Lattice parameter c and shear modulus of crystals of space group P2_1 that contain ruthenium

The table lists the lattice parameter c and shear modulus of 8 crystals of space group P2_1 that contain ruthenium, as calculated with SevenNet-l3i5 in SevenNet 0.13.0.

| crystal | c (Å) | shear modulus (GPa) |
|---|---|---|
| CoRuSi2 | 4.640 | 68.9 |
| NiRuSi2 | 4.648 | 62.3 |
| NiRuGe2 | 4.743 | 37.9 |
| PdRuSi2 | 4.750 | 44.4 |
| Al2NiRu | 4.753 | 50.3 |
| NiRuSiGe | 4.785 | 53.6 |
| Ru2SiGe | 4.836 | 49.3 |
| Ru4Si3Ge | 6.801 | 56.2 |

The lattice parameter c shows no clear dependence on the shear modulus among these crystals. With 6.801 Å, the lattice parameter c of Ru4Si3Ge is the largest in the table. That of CoRuSi2, 4.640 Å, is the smallest.